## Crystals that contain niobium and their elastic constant C33 and volume per atom

The table lists the elastic constant C33 and volume per atom of 16 crystals that contain niobium. All values were calculated with PBE in VASP. Compared with measurement, PBE usually gives slightly larger volumes. As a result, the densities come out slightly too low.

```
crystal	C33 (GPa)	volume per atom (Å³)
TaNbTe8 (P422)	86.1	30.5
NaNbO3 (R-3)	94.1	13.3
BaNbAsO6 (P312)	107.5	15.1
LiNbO3 (R-3)	119.6	11.4
NbCu (NiAs type)	215.5	16.6
Nb3ZnNi (I4mm)	250.3	16.0
Sr2ScNbO6 (P4/mmm)	273.9	13.6
Li2NbVO6 (R-3)	277.5	10.1
Sr2ZrNbO6 (P4/mmm)	320.4	14.0
TaNbAsP (P3m1)	373.2	16.8
Nb2SiN (P4/mmm)	384.0	14.0
NbMo2 (I4/mmm)	394.0	16.5
NbW2 (I4/mmm)	420.4	16.7
TaNbC (P3m1)	459.5	14.1
ZrNbN2 (P4/mmm)	550.5	11.4
NbMoN2 (P6_3/mmc)	755.5	10.5
```

The elastic constant C33 and the volume per atom show no clear relation in this table. Of all entries, NbMoN2 has the highest elastic constant C33 (755.5 GPa). TaNbTe8 has the lowest (86.1 GPa). The mean elastic constant C33 is 563.3 GPa over the 3 crystals that contain nitrogen and 260.9 GPa over the remaining ones.